# Table of elastic constant C33, elastic constant C11 and formation energy for crystals of space group R32

The table lists the elastic constant C33, elastic constant C11 and formation energy of 10 crystals of space group R32, calculated with PET-OMat-S in UPET 0.3.1.

<table>
<tr><th>crystal</th><th>C33 (GPa)</th><th>C11 (GPa)</th><th>formation energy (eV/atom)</th></tr>
<tr><td>Mo3PC2</td><td>595.53</td><td>421.49</td><td>-0.11</td></tr>
<tr><td>Cr3Mo3Ge2</td><td>378.75</td><td>372.25</td><td>-0.07</td></tr>
<tr><td>Al5Mo</td><td>286.00</td><td>231.84</td><td>-0.23</td></tr>
<tr><td>Cr3Mo3Sn2</td><td>254.59</td><td>209.48</td><td>0.21</td></tr>
<tr><td>Nb5Mo3</td><td>242.17</td><td>261.05</td><td>0.08</td></tr>
<tr><td>Cr3Mo3Pb2</td><td>182.65</td><td>165.45</td><td>0.56</td></tr>
<tr><td>Zr3Ti2Al</td><td>175.06</td><td>131.58</td><td>-0.07</td></tr>
<tr><td>ZnAu5</td><td>169.55</td><td>145.71</td><td>-0.09</td></tr>
<tr><td>AlAu5</td><td>166.53</td><td>128.22</td><td>-0.16</td></tr>
<tr><td>Mg3V2As3</td><td>102.66</td><td>79.13</td><td>-0.04</td></tr>
</table>

Of the crystals listed, Mo3PC2 has the highest elastic constant C11 (421.49 GPa) and Mg3V2As3 the lowest (79.13 GPa). A higher elastic constant C33 mostly goes with a higher elastic constant C11 in these crystals. A deviation: Al5Mo has elastic constant C33 286.00 GPa and elastic constant C11 231.84 GPa, while Nb5Mo3 has elastic constant C33 242.17 GPa and elastic constant C11 261.05 GPa. Although the elastic constant C33 of Al5Mo is higher, its elastic constant C11 is lower. Values of elastic constant C11 along a group: Cr3Mo3Ge2 372.25 GPa, Cr3Mo3Sn2 209.48 GPa, Cr3Mo3Pb2 165.45 GPa. Each step down the group reduces the elastic constant C11.